# Calculated mean nearest-neighbour distance and band gap for crystals that contain oxygen

For 8 crystals that contain oxygen, the mean nearest-neighbour distance and band gap were calculated with PBEsol using GPAW, and the results are collected in the table.

| crystal | structure | mean nearest-neighbour distance (Å) | band gap (eV) |
|---|---|---|---|
| Y2SeO2 | I4/mmm | 2.410 | 2.13 |
| Ba3Ti2PbO9 | Cmmm | 2.147 | 1.52 |
| V2CO | R-3m | 2.038 | 0.00 |
| LaCoO3 | Imma | 2.017 | 0.00 |
| SrZrAl2O6 | P4/mmm | 1.982 | 1.73 |
| TiSbO3 | P4mm | 1.962 | 0.00 |
| ZnO | P4_2/mnm | 1.939 | 0.69 |
| Si3SnO8 | P3m1 | 1.641 | 3.26 |

In this table, the mean nearest-neighbour distance and the band gap showed no clear relation. The mean nearest-neighbour distance ranged from 1.641 Å for Si3SnO8 to 2.410 Å for Y2SeO2, so these two crystals had the smallest and the largest mean nearest-neighbour distance in the set. SrZrAl2O6 and TiSbO3 had nearly the same mean nearest-neighbour distance (1.982 Å and 1.962 Å) but a clearly different band gap: 1.73 eV against 0.00 eV. Band gaps from PBEsol tend to be smaller than those found by measurement.